### Degree of spin polarisation near the Fermi level, volume per atom and density of crystals that contain gallium: calculated values

For 7 crystals that contain gallium, the degree of spin polarisation near the Fermi level, volume per atom and density were calculated with Quantum ESPRESSO at the LDA level. The results are given in the table.

| crystal | degree of spin polarisation (%) | volume per atom (Å³) | density (g/cm³) |
|---|---|---|---|
| GaInCo4 (P-6m2) | 64 | 11.917 | 9.76 |
| Ga2Fe4Co (R-3m) | 19 | 10.910 | 9.17 |
| MnGa (P4/mmm) | 28 | 12.240 | 8.46 |
| Mn3GaN (Pm-3m) | 17 | 10.040 | 8.22 |
| Mn6ZnGaN2 (Fm-3m) | 17 | 10.042 | 8.15 |
| Mn2CrGaN (P4/mmm) | 5 | 10.231 | 7.97 |
| Ba2GaFeO4F2 (I4/mmm) | 64 | 12.476 | 6.68 |

For the 4 entries that contain manganese, the degree of spin polarisation near the Fermi level averages 17 %. The remaining entries average 49 %. Crystals with a higher degree of spin polarisation near the Fermi level tend to have a larger volume per atom as well. Not every pair fits. For Mn3GaN the degree of spin polarisation near the Fermi level is 17 % and the volume per atom is 10.040 Å³. For Mn2CrGaN they are 5 % and 10.231 Å³. The volume per atom of Mn3GaN is smaller, although its degree of spin polarisation near the Fermi level is higher.